A look at longitudinal speed of sound and isotopically pure lattice thermal conductivity at 300 K in crystals that contain aluminium

Using UPET 0.3.1 and PET-OMAD-S, we calculated the longitudinal speed of sound and isotopically pure lattice thermal conductivity at 300 K for 7 crystals that contain aluminium, and the table shows the results.

```json
[
  {"crystal": "AlGaBiAs", "structure": "P3m1", "longitudinal speed of sound (km/s)": 3.713, "lattice thermal conductivity at 300 K, single isotopes (W/(m K))": 3.1},
  {"crystal": "AlGa3Sb2As2", "structure": "Cmm2", "longitudinal speed of sound (km/s)": 4.388, "lattice thermal conductivity at 300 K, single isotopes (W/(m K))": 20.7},
  {"crystal": "Al3Sb2As", "structure": "P3m1", "longitudinal speed of sound (km/s)": 4.796, "lattice thermal conductivity at 300 K, single isotopes (W/(m K))": 27.4},
  {"crystal": "AlIn2P3", "structure": "Imm2", "longitudinal speed of sound (km/s)": 5.276, "lattice thermal conductivity at 300 K, single isotopes (W/(m K))": 28.4},
  {"crystal": "AlIn4P5", "structure": "R3m", "longitudinal speed of sound (km/s)": 5.061, "lattice thermal conductivity at 300 K, single isotopes (W/(m K))": 28.9},
  {"crystal": "AlGa3P4", "structure": "P3m1", "longitudinal speed of sound (km/s)": 6.067, "lattice thermal conductivity at 300 K, single isotopes (W/(m K))": 50.5},
  {"crystal": "InAlN2", "structure": "Pmn2_1", "longitudinal speed of sound (km/s)": 6.997, "lattice thermal conductivity at 300 K, single isotopes (W/(m K))": 58.9}
]
```

A higher longitudinal speed of sound mostly comes with a higher isotopically pure lattice thermal conductivity at 300 K. AlIn2P3 and AlIn4P5 go against this trend. AlIn2P3 has the higher longitudinal speed of sound (5.276 km/s against 5.061 km/s), yet its isotopically pure lattice thermal conductivity at 300 K is lower, at 28.4 W/(m K) against 28.9 W/(m K).